## Films with (110) faces that contain tin, with calculated density of states near the Fermi level and work function

Calculations with PBE in VASP gave the density of states near the Fermi level and work function of the 9 films with (110) faces that contain tin listed here. The crystal structures had been relaxed beforehand with PBEsol.

| crystal | crystal structure | film | DOS within 0.2 eV of the Fermi level (states/eV per atom) | work function (eV) |
|---|---|---|---|---|
| Na2HgSn(110) | F-43m | 7.6 Å | 0.3 | 2.53 |
| CuSn4(110) | Ccce | 8.3 Å | 0.4 | 4.02 |
| Ti2ZnSn(110) | Pmmm | 11.8 Å | 1.1 | 4.18 |
| MnNi2Sn(110) | Heusler | 8.4 Å | 0.6 | 4.40 |
| Sn(110) | I4_1/amd | 4.1 Å | 0.6 | 4.43 |
| AlGa2Co4Sn(110) | – | 8 Å, Sn at the surface | 0.6 | 4.50 |
| CoRu2Sn(110) | Heusler | 4.3 Å | 1.5 | 4.54 |
| FeRu2Sn(110) | Heusler | 8.7 Å | 1.0 | 4.54 |
| ZnCo2Sn(110) | P4/mmm | 6.4 Å | 1.1 | 4.57 |

Crystals with a higher density of states near the Fermi level tended to have a larger work function as well. The tendency did not hold for Ti2ZnSn(110) and AlGa2Co4Sn(110). With a higher density of states near the Fermi level (1.1 states/eV per atom against 0.6 states/eV per atom), Ti2ZnSn(110) nevertheless had the smaller work function of the two (4.18 eV against 4.50 eV). The work function ranged from 2.53 eV for Na2HgSn(110) to 4.57 eV for ZnCo2Sn(110).